Listed below are 12 sheets that contain oxygen with their effective hole mass and energy above the bulk, each worked out in VASP with PBE+D3(BJ).

\begin{tabular}{lrrr}
\hline
crystal & form & hole mass (mₑ) & energy above the bulk (J/m²) \\
\hline
SI2O6 & single layer & 0.8 & 0.23 \\
LiIO4 & 2 layers & 2.2 & 0.38 \\
PbO & 2 layers & 2.0 & 0.40 \\
Si3As2O9 & 2 layers & 5.7 & 0.46 \\
W4S3O5 & 2 layers & 0.8 & 0.47 \\
PtO2 & 4 layers & 1.8 & 0.48 \\
ZnSn7O8 & single layer & 5.3 & 0.49 \\
Sb2Te2O & single layer & 0.5 & 0.56 \\
MgH2O2 & 3 layers & 1.0 & 0.62 \\
Bi2S2O & 2 layers & 0.1 & 0.71 \\
Mg4H2O5 & single layer & 0.8 & 0.75 \\
Hg2GeO4 & single layer & 6.6 & 0.85 \\
\hline
\end{tabular}

The energy above the bulk does not follow the effective hole mass in any obvious way across this set of crystals. The energy above the bulk ranges from 0.23 J/m² for SI2O6 up to 0.85 J/m² for Hg2GeO4.